For each of 11 single layers, the table shows the electron affinity, ionisation energy and minimum direct gap. These are calculated values (PBE0@PBE, GPAW). The geometries used here had been relaxed with rev-vdW-DF2 first.

| crystal | electron affinity (eV) | ionisation energy (eV) | minimum direct gap (eV) |
|---|---|---|---|
| PbO | 1.483 | 5.8 | 4.335 |
| InBr | 1.915 | 5.8 | 3.956 |
| InI | 2.039 | 5.6 | 3.595 |
| PbSe | 2.645 | 5.2 | 2.561 |
| WTe2 | 2.889 | 5.2 | 2.339 |
| GeSnTe2 | 3.297 | 5.0 | 1.734 |
| AlPN2 | 3.380 | 6.9 | 4.083 |
| PbBr2 | 3.604 | 8.0 | 4.792 |
| GeSnBi4Te8 | 3.840 | 5.4 | 1.851 |
| CdMoTeO6 | 4.001 | 9.3 | 5.475 |
| MoO3 | 6.029 | 10.0 | 4.829 |

The minimum direct gap mostly goes up with the ionisation energy. GeSnBi4Te8 and PbSe run the other way. The ionisation energy of GeSnBi4Te8, at 5.4 eV, is higher than the 5.2 eV of PbSe, yet the minimum direct gap of GeSnBi4Te8 is smaller, at 1.851 eV against 2.561 eV. The 3 crystals that contain oxygen have a mean minimum direct gap of 4.880 eV, the rest one of 3.114 eV. CdMoTeO6 has the largest minimum direct gap in the table, at 5.475 eV. GeSnTe2 has the smallest minimum direct gap, at 1.734 eV.